Point defects in crystals that contain zinc compared by distance to the site's neighbours and change in volume per atom

The table lists 12 point defects in crystals that contain zinc with their distance to the site's neighbours and change in volume per atom. We calculate all values with MACE-MPA-0 in MACE 0.3.16.

<table>
<tr><th>crystal</th><th>crystal structure</th><th>defect</th><th>mean distance to neighbours (Å)</th><th>change in volume (%)</th></tr>
<tr><td>Zn3AlInO6</td><td>R3m</td><td>4.17% Cl</td><td>2.35</td><td>2.176</td></tr>
<tr><td>ZnF2</td><td>rutile</td><td>12.5% Ag, +1.6% biaxial strain in the (001) plane</td><td>2.25</td><td>2.073</td></tr>
<tr><td>Cu2ZnSnS4</td><td>I-4</td><td>Ge-doped, cell of 32 atoms</td><td>2.57</td><td>2.036</td></tr>
<tr><td>Mg2Zn3O5</td><td>R3m</td><td>6.67% F</td><td>2.22</td><td>2.031</td></tr>
<tr><td>ZnSiAs2</td><td>I-42d</td><td>Cd-doped, cell of 32 atoms</td><td>2.63</td><td>1.421</td></tr>
<tr><td>MnZn4Se5</td><td>R3m</td><td>20% Br</td><td>2.70</td><td>0.923</td></tr>
<tr><td>Mg2Zn2CdO5</td><td>R3m</td><td>25% Fe</td><td>2.04</td><td>0.567</td></tr>
<tr><td>ZnS</td><td>P6_3mc</td><td>16.7% Pt</td><td>2.36</td><td>0.112</td></tr>
<tr><td>ZnHgSe2</td><td>R3m</td><td>25% Ga, −1% biaxial strain in the (0001) plane</td><td>2.55</td><td>-0.027</td></tr>
<tr><td>Mg2ZnO3</td><td>P-6m2</td><td>25% Cu</td><td>2.08</td><td>-0.093</td></tr>
<tr><td>Mg2Zn2Se3S</td><td>P3m1</td><td>12.5% Al</td><td>2.46</td><td>-0.510</td></tr>
<tr><td>ZnSnO3</td><td>C2/m</td><td>25% Ga</td><td>2.04</td><td>-3.757</td></tr>
</table>

At the top of the change in volume per atom scale stands Zn3AlInO6 with 4.17% Cl, with 2.176 %. At the bottom stands ZnSnO3 with 25% Ga, with -3.757 %. The change in volume per atom neither rises nor falls in any clear way with the distance to the site's neighbours here.